Electron affinity, band gap and ionisation energy for a set of films with (10-10) faces

The table lists the electron affinity, band gap and ionisation energy of 8 films with (10-10) faces. All values were calculated with RPBE in SIESTA. Relaxed structures were taken from prior PBE calculations.

| crystal | crystal structure | film | electron affinity (eV) | band gap (eV) | ionisation energy (eV) |
|---|---|---|---|---|---|
| TlBiTe2(10-10) | R-3m | 6.6 Å | 4.0 | 0.15 | 4.19 |
| InN(10-10) | wurtzite | 12.4 Å | 4.5 | 0.35 | 4.90 |
| BN(10-10) | wurtzite | 13.3 Å | 2.5 | 3.89 | 6.37 |
| GaAs(10-10) | wurtzite | 10.6 Å | 3.7 | 1.08 | 4.74 |
| MgCdSe2(10-10) | P6_3mc | 7.5 Å | 4.1 | 1.64 | 5.73 |
| Mg3Cd3Te2SeS3(10-10) | P31m | 19.5 Å | 3.9 | 1.76 | 5.70 |
| BP(10-10) | wurtzite | 16.6 Å | 4.3 | 0.55 | 4.85 |
| Ca2PbF6(10-10) | P-3m1 | 7.0 Å | 1.8 | 4.80 | 6.57 |

In most pairs of crystals, the one with the higher ionisation energy also had the larger band gap. InN(10-10) and GaAs(10-10) did not fit this. The ionisation energy of InN(10-10) was higher (4.90 eV against 4.74 eV), but its band gap, 0.35 eV, was smaller than the 1.08 eV of GaAs(10-10). The band gap was largest for Ca2PbF6(10-10) and smallest for TlBiTe2(10-10), with values of 4.80 eV and 0.15 eV.